## Calculated band gap and formation energy of crystals that contain fluorine

The values of band gap and formation energy in this table are calculated, not measured. They come from LDA runs in Quantum ESPRESSO for 14 crystals that contain fluorine. Mean atomic masses are taken from the formulas.

```
crystal    structure  band gap (eV)  mean atomic mass (u)  formation energy (eV/atom)
CuAgF4        P2_1/c           0.00                    41                       -1.44
CdNiF4        P4/mmm           0.00                    41                       -1.84
Mo2F5           C2/c           0.00                    41                       -1.91
VOF           P2_1/c           0.00                    29                       -2.67
CdCuF4        P4/mmm           0.00                    42                       -1.82
LiBr2F        P4/mmm           0.00                    46                       -1.36
NaBrF         I4/mmm           0.54                    41                       -1.93
ZnHgF4          Cmmm           1.08                    57                       -1.96
K2WGeF12        Cmmm           1.81                    35                       -2.93
K2WSnF12        Cmmm           2.22                    38                       -2.91
GeF2      P2_12_12_1           3.92                    37                       -2.23
NaF         P6_3/mmc           5.50                    21                       -2.81
RbLaF4          R-3m           6.58                    50                       -3.90
Cs2ZrF6        P-3m1           7.13                    52                       -3.64
```

A higher formation energy usually goes with a smaller band gap here. This is a tendency, not a strict rule. Compare NaBrF with VOF. The formation energy of NaBrF is higher, at -1.93 eV/atom versus -2.67 eV/atom. Its band gap, at 0.54 eV versus 0.00 eV, is larger all the same. The band gaps here come from LDA. Such values are usually smaller than measured ones.